**Results on volume per atom, Young's modulus, elastic constant C11 and formation energy for crystals that contain niobium**

Listed here are 10 crystals that contain niobium with their volume per atom, Young's modulus, elastic constant C11 and formation energy, each obtained from a MACE-MPA-0 calculation in MACE 0.3.16. Some of these crystals exist only on paper, and calculations like these do not tell whether all of them can be made.

```
crystal,structure,volume per atom (Å³),Young's modulus (GPa),C11 (GPa),formation energy (eV/atom)
HfTa2NbCo6Ge2,P3m1,13.376,226.77,345.9,-0.37
Hf2Nb2MoC5,R-3m,11.681,440.94,510.1,-0.60
Nb4VN5,I4/mmm,10.611,240.14,387.4,-0.94
Nb3CO2,P-3m1,11.269,161.17,352.8,-1.36
NbCrWN3,P3m1,9.887,376.09,570.0,-0.56
Nb3W2Mo,P3m1,16.945,218.46,376.6,-0.06
KSrNbSbO6,F-43m,14.108,153.65,225.5,-2.33
Nb3Ni4,I4/mmm,14.064,152.32,182.1,-0.18
YNbC2,R-3m,13.364,303.35,371.7,-0.47
Nb4AlCdC2,P-6m2,15.492,183.77,242.3,-0.46
```

Ranked by elastic constant C11, NbCrWN3 stands at the top with 570.0 GPa and Nb3Ni4 at the bottom with 182.1 GPa. As a rule, a higher Young's modulus goes along with a higher elastic constant C11 in this table. The trend does not hold for HfTa2NbCo6Ge2 and Nb3CO2. Although HfTa2NbCo6Ge2 has the higher Young's modulus (226.77 GPa against 161.17 GPa), its elastic constant C11 is lower: 345.9 GPa against 352.8 GPa.